Density and formation energy of crystals of space group Pm

For 13 crystals of space group Pm, the density and formation energy given below were calculated with PBE, using CP2K 2026.2. The mean atomic mass is not a result of the calculations. It follows from the chemical formula. The volumes here were calculated with PBE, which typically yields values slightly above the measured ones and hence slightly low densities.

```
crystal      mean atomic mass (u)  density (g/cm³)  formation energy (eV/atom)
TaNbMo2As4                  95.68              9.2                     −0.3710
ZnCd2HgSe3S                 94.97              5.7                     −0.5316
ZnCd3Se2S2                  78.08              4.9                     −0.6589
Zn2Cd2Se3S                  78.07              5.0                     −0.6546
Ni3PtSiGe3                  77.14              9.0                     −0.3636
Ni3Pd3SiGe2                 74.30              8.9                     −0.4205
ZrPd3Si3Ge                  70.92              7.3                     −0.4130
Ni3PtSi4                    60.44              7.7                     −0.5282
Zr4HfTi3Si8                 56.98              5.7                     −0.8554
HfMoO5                      50.63              6.0                     −2.4810
ZrTi2NbSi4                  49.03              5.2                     −0.7641
ZnAl2GeN4                   31.00              4.6                     −0.7676
Ti3Si3N8                    24.28              3.3                     −1.1627
```

A higher formation energy tends to accompany a higher density, though not in every case. Although ZnCd3Se2S2 has a higher formation energy than HfMoO5 (−0.6589 eV/atom and −2.4810 eV/atom), its density of 4.9 g/cm³ is lower than the 6.0 g/cm³ of HfMoO5.